**Comparing crystals of space group Cm by formation energy and band gap**

Using PBEsol in Quantum ESPRESSO 7.5, we calculated the formation energy and band gap of 13 crystals of space group Cm, and the results are collected in the table below. Unlike the other columns, the mean atomic mass was not calculated but simply read off the chemical formula.

| crystal | formation energy (eV/atom) | band gap (eV) | mean atomic mass (u) |
|---|---|---|---|
| Ga2In2Sb3P | -0.10 | 0.000 | 95.67 |
| GeSn3Te2Se2 | -0.29 | 0.000 | 105.24 |
| KLiAg6Se4 | -0.33 | 0.000 | 84.10 |
| TaNb3As4P4 | -0.67 | 0.000 | 73.60 |
| Au4As5P | 0.05 | 0.000 | 119.35 |
| AlSbP2 | -0.06 | 0.000 | 52.67 |
| NiCu2Ag | 0.13 | 0.000 | 73.41 |
| Y2Tl2Te3S | -1.14 | 0.766 | 125.18 |
| YScIn2N4 | -0.89 | 1.218 | 52.44 |
| Ga4InP5 | -0.36 | 1.381 | 54.86 |
| Sc3B5N8 | -1.16 | 1.714 | 18.81 |
| MgVSbO6 | -2.04 | 1.897 | 32.56 |
| K2BrClO6 | -0.77 | 3.763 | 28.95 |

For formation energy, NiCu2Ag sits at the upper end of the table with 0.13 eV/atom and MgVSbO6 at the lower end with -2.04 eV/atom. The formation energy and the band gap pull in opposite directions for most of these crystals, a higher formation energy generally coming with a smaller band gap. The comparison of Ga4InP5 with Y2Tl2Te3S goes against the trend. With -0.36 eV/atom to -1.14 eV/atom, Ga4InP5 has the higher formation energy, but with 1.381 eV to 0.766 eV, its band gap is the larger of the two. Averaged over the 5 crystals that contain phosphorus, the formation energy is -0.23 eV/atom. For the others, it is -0.81 eV/atom.